For 9 crystals that contain oxygen we calculated the volume per atom, band gap and density with PBE, running VASP, and the results are summarised below.

| crystal | structure | volume per atom (Å³) | band gap (eV) | density (g/cm³) |
|---|---|---|---|---|
| CaPb2TeO6 | Fm-3m | 14.7 | 2.46 | 7.654 |
| W2MoO9 | P-3m1 | 14.0 | 0.33 | 5.990 |
| Ba2NbSbO6 | Amm2 | 16.9 | 0.60 | 5.756 |
| ZnCuSn2O6 | Cm | 13.7 | 0.00 | 5.587 |
| BaSr2Zr3O9 | Cmmm | 14.7 | 3.25 | 5.485 |
| Ti3NbO8 | C2/m | 11.0 | 0.00 | 4.566 |
| LiMn2CuO4 | P-1 | 12.0 | 0.28 | 4.229 |
| ZrSiO4 | F222 | 19.3 | 4.84 | 2.635 |
| CaHClO | P6_3mc | 16.4 | 5.28 | 2.336 |

Crystals with a larger volume per atom tend to have a larger band gap as well. Compare Ba2NbSbO6 and BaSr2Zr3O9: 16.9 Å³ against 14.7 Å³ for the volume per atom, but 0.60 eV against 3.25 eV for the band gap, so the band gap of Ba2NbSbO6 is smaller despite its larger volume per atom.